For 7 crystals that contain carbon, we collect here the elastic constant C33, elastic constant C13 and density as obtained from PBE calculations carried out in GPAW. PBE usually gives volumes slightly larger than measured, and therefore densities slightly too low.

```
crystal,C33 (GPa),C13 (GPa),density (g/cm³)
MoSiC2 (P-4m2),341,166,5.2
SiPbC2 (R3m),322,53,7.5
TiSiC2 (P6_3mc),258,120,3.5
ZrSiC2 (P6_3mc),246,115,4.4
CaC2 (I4/mmm),227,19,2.2
Ge3C (P6_3mc),205,45,5.3
CsY2AsC (P4mm),27,8,3.8
```

Of all entries, MoSiC2 shows the highest elastic constant C13 and CsY2AsC the lowest. A higher elastic constant C13 generally goes along with a higher elastic constant C33 in this set. Not every pair follows this pattern. Although TiSiC2 has a higher elastic constant C13 than SiPbC2, 120 GPa versus 53 GPa, its elastic constant C33 of 258 GPa is lower than that of SiPbC2, which is 322 GPa. The mean elastic constant C13 is 114 GPa among the 4 crystals that contain silicon and 24 GPa among the remaining ones.